## Crystals that contain yttrium: calculated formation energy and volume per atom

We calculated the formation energy and volume per atom of 9 crystals that contain yttrium with BLYP, using VASP, and collect the results in the table below.

| crystal | structure | formation energy (eV/atom) | volume per atom (Å³) |
|---|---|---|---|
| YAlO3 | Cc | -3.481 | 15.62 |
| YSc4N5 | I4/mmm | -1.869 | 12.60 |
| YSe | rock salt | -1.762 | 25.33 |
| YSe | zinc blende | -1.499 | 34.20 |
| Y3ZnTlP4 | P-43m | -0.983 | 31.90 |
| LaYRh6Sn4 | P6/mmm | -0.534 | 21.26 |
| YB6 | Pm-3m | -0.429 | 10.00 |
| LaYRu6Sn4 | P6/mmm | -0.058 | 21.18 |
| LaYCo6Sn4 | P6/mmm | -0.033 | 18.90 |

Values of the formation energy span the interval between -3.481 eV/atom, found for YAlO3, and -0.033 eV/atom, found for LaYCo6Sn4. The formation energy does not follow the volume per atom in any clear way across the table. The 3 crystals that contain lanthanum have a mean formation energy of -0.208 eV/atom, compared with -1.671 eV/atom for the remaining crystals.